### Calculated change in volume per atom and density of states near the Fermi level for point defects in crystals that contain carbon

The table lists change in volume per atom and density of states near the Fermi level for 8 point defects in crystals that contain carbon. All values were calculated with PBE in GPAW.

| crystal | crystal structure | defect | change in volume (%) | DOS within 0.4 eV of the Fermi level (states/eV per atom) |
|---|---|---|---|---|
| Hf3TiC4 | Cmmm | 16.7% Nb | −1.6 | 0.184 |
| BaHfCCl | R3m | 14.3% Sr | −0.8 | 0.362 |
| Ta3Nb3C2N4 | Pm | 25% O | 0.0 | 0.139 |
| ZrNb2C3 | P-3m1 | 8.33% O | 0.0 | 0.291 |
| Hf3TaC4 | R-3m | B-doped, cell of 32 atoms | 0.6 | 0.220 |
| Si3Ge3C2 | P3m1 | Sn-doped, cell of 32 atoms | 1.6 | 0.181 |
| Ti2GaC | P6_3/mmc | 25% Pb | 3.5 | 0.400 |
| Si3C | P3m1 | 25% P | 9.3 | 0.174 |

The density of states near the Fermi level of Ti2GaC with 25% Pb is the highest here, at 0.400 states/eV per atom. That of Ta3Nb3C2N4 with 25% O is the lowest, at 0.139 states/eV per atom. Here the density of states near the Fermi level of a crystal does not help to predict its change in volume per atom.